**Calculated maximum atomic spin moment and volume per atom for crystals of space group P4/mmm**

Below are 12 crystals of space group P4/mmm. For each one, the table gives maximum atomic spin moment and volume per atom. The values come from PBEsol calculations in Quantum ESPRESSO.

```
crystal	max. spin moment of an atom (μB)	volume per atom (Å³)
Ba2TiVO6	0.468	12.3
Mn6AlCuC2	2.264	10.7
Sr2CrAuO4	2.829	14.2
Ca2Ir2O5	0.452	12.9
FeCo7	2.576	10.5
Co2IrMo	0.395	12.2
SrCoNO2	0.360	10.9
Sr3ZnFe2O6	2.736	13.1
Ti2CoCu	0.424	13.2
FeNi3	2.604	10.6
La3Al2FeO9	1.949	10.8
Al2CoAg	0.534	13.6
```

Is maximum atomic spin moment related to volume per atom in this table? Not in any clear way. The largest maximum atomic spin moment in the table belongs to Sr2CrAuO4. The smallest belongs to SrCoNO2. The mean maximum atomic spin moment is 2.466 μB for the 4 crystals that contain iron, and 0.966 μB for the others.

Keep in mind that some of these crystals exist only on paper. The calculations do not show which ones can be made.